This table covers 8 crystals of space group P-42m. For each, it gives the lattice parameter c, density, Debye temperature and Young's modulus. We calculated them with PBE in GPAW 26.7.0.

| crystal | c (Å) | density (g/cm³) | elastic Debye temperature (K) | Young's modulus (GPa) |
|---|---|---|---|---|
| SiGe5C2 | 5.25 | 5.004 | 467 | 163.4 |
| Si2Ge5C | 5.39 | 4.525 | 426 | 135.7 |
| Si6GeSn | 5.66 | 3.309 | 462 | 127.0 |
| Al4SbAsP2 | 5.75 | 3.216 | 403 | 99.2 |
| Zn2CdHgS4 | 5.77 | 5.138 | 249 | 61.9 |
| ZnCdHg2S4 | 5.84 | 5.905 | 208 | 52.3 |
| AlGaIn2As4 | 5.98 | 4.918 | 280 | 78.8 |
| Y4P2Se2S | 6.54 | 3.593 | 155 | 21.2 |

The Young's modulus and the Debye temperature tend to rise together. A higher Young's modulus usually goes with a higher Debye temperature. Si2Ge5C and Si6GeSn go against this trend. Si2Ge5C has the higher Young's modulus of the two, 135.7 GPa against 127.0 GPa. Yet its Debye temperature is lower: 426 K against 462 K.

The volumes given by PBE are usually a little too large, and the densities a little too low.